Table of density, mean nearest-neighbour distance and bulk modulus for crystals of three elements

What follows are calculated density, mean nearest-neighbour distance and bulk modulus for 9 crystals of three elements. I did the calculations in UPET at the PET-OMAD-S level.

```
crystal      structure  density (g/cm³)  mean nearest-neighbour distance (Å)  bulk modulus (GPa)
Nb4W2C3           C2/m            10.78                                 2.15              227.07
TaSi3C4           P3m1             5.77                                 1.93              209.75
HfMoAs4             Cm             8.89                                 2.60              123.46
TaNb3Bi4          Pmm2            11.99                                 2.85              113.84
TiAlGa          I4_1md             5.24                                 2.67              101.17
Al2AsP             R3m             3.07                                 2.39               75.86
GaIn3As4         P-43m             5.52                                 2.54               55.68
NaSrSb    half-Heusler             3.57                                 3.27               22.39
Cs2RbCl3         P-3m1             3.92                                 3.44               18.44
```

Where the bulk modulus is higher, the mean nearest-neighbour distance is mostly smaller. Compare TaNb3Bi4 with GaIn3As4. The bulk modulus of TaNb3Bi4 is 113.84 GPa, that of GaIn3As4 55.68 GPa, but the mean nearest-neighbour distance of TaNb3Bi4, 2.85 Å, is larger than that of GaIn3As4, 2.54 Å.